## Change in volume per atom, substitution energy and distance to the site's neighbours, computed for cadmium-doped crystals

Values of change in volume per atom, substitution energy and distance to the site's neighbours for 6 cadmium-doped crystals are given below. They were computed with VASP 6.6.1 using r2SCAN+D3(BJ).

```
crystal  crystal structure                      defect  change in volume (%)  substitution energy (eV)  mean distance to neighbours (Å)
In2TeSe             P6_3mc  Cd-doped, cell of 32 atoms                 -1.12                     0.644                            2.705
InSe                   R3m  Cd-doped, cell of 28 atoms                 -0.96                     0.888                            2.686
GaBP2                  R3m  Cd-doped, cell of 28 atoms                  0.90                     2.006                            2.400
SbBr3                  R-3  Cd-doped, cell of 32 atoms                 -5.19                    -0.095                            2.780
PtSe2            CdI2 type  Cd-doped, cell of 27 atoms                 -1.16                     0.775                            2.727
InSiTe3              P-31m  Cd-doped, cell of 30 atoms                 -0.65                     0.684                            3.032
```

Substitution energy: maximum 2.006 eV for Cd-doped GaBP2, minimum -0.095 eV for Cd-doped SbBr3. In most cases, the larger the distance to the site's neighbours, the lower the substitution energy. Cd-doped PtSe2 departs from the tendency relative to Cd-doped In2TeSe: distance to the site's neighbours 2.727 Å against 2.705 Å, substitution energy 0.775 eV against 0.644 eV. Its substitution energy is thus higher although its distance to the site's neighbours is larger.

Neutral defects only. Atoms added or removed are exchanged with the pure elements.